The following table gives 13 point defects in crystals that contain tantalum together with their defect formation energy and maximum shift of a host atom, as obtained from PBE calculations run in the unnamed code.

| crystal | crystal structure | defect | defect formation energy (eV) | max. shift of a host atom (Å) |
|---|---|---|---|---|
| TiTa3 | Fm-3m | H interstitial, cell of 33 atoms | -0.452 | 0.104 |
| TaNbN2 | Amm2 | Nb-on-Ta antisite, +3% biaxial strain in the (11-20) plane, cell of 32 atoms | -0.154 | 0.020 |
| TaMoC2 | P-6m2 | H interstitial, cell of 37 atoms | -0.110 | 0.057 |
| Ta4Co2N | Fd-3m | Ta-on-Co antisite, cell of 28 atoms | 1.126 | 0.304 |
| ScTaFeCo | P4mm | Co-on-Ta antisite, cell of 32 atoms | 1.137 | 0.119 |
| TaNb3Sb4 | Pmm2 | Sb-on-Ta antisite, cell of 32 atoms | 2.367 | 0.194 |
| TaV2 | cubic Laves | V vacancy, cell of 23 atoms | 2.421 | 0.164 |
| TiTaN2 | P-3m1 | Ti vacancy, cell of 35 atoms | 2.646 | 0.186 |
| Ta4As3P | C2 | Ta vacancy (site 1 of 3), cell of 31 atoms | 3.178 | 0.152 |
| Sc5Ta5Ge6 | Pm | Ge vacancy (site 1 of 6), cell of 31 atoms | 3.351 | 0.401 |
| TaW2 | Fmmm | W vacancy, −1.2% biaxial strain in the (001) plane, cell of 35 atoms | 4.011 | 0.070 |
| Ta3Nb2VN6 | P3 | Nb vacancy (6-fold site), cell of 35 atoms | 4.338 | 0.153 |
| TiTaAlC | P6_3mc | Ti vacancy, cell of 31 atoms | 4.820 | 0.071 |

The Ge vacancy in Sc5Ta5Ge6 stands out with the largest maximum shift of a host atom in the table (0.401 Å), while the smallest maximum shift of a host atom belongs to the Nb-on-Ta antisite in TaNbN2 (0.020 Å). There is no obvious tendency connecting defect formation energy and maximum shift of a host atom in this table, so one cannot be used to guess the other. The defect formation energy of the Ta-on-Co antisite in Ta4Co2N, 1.126 eV, is close to the 1.137 eV of the Co-on-Ta antisite in ScTaFeCo, but the two crystals are clearly apart in maximum shift of a host atom, with 0.304 Å and 0.119 Å.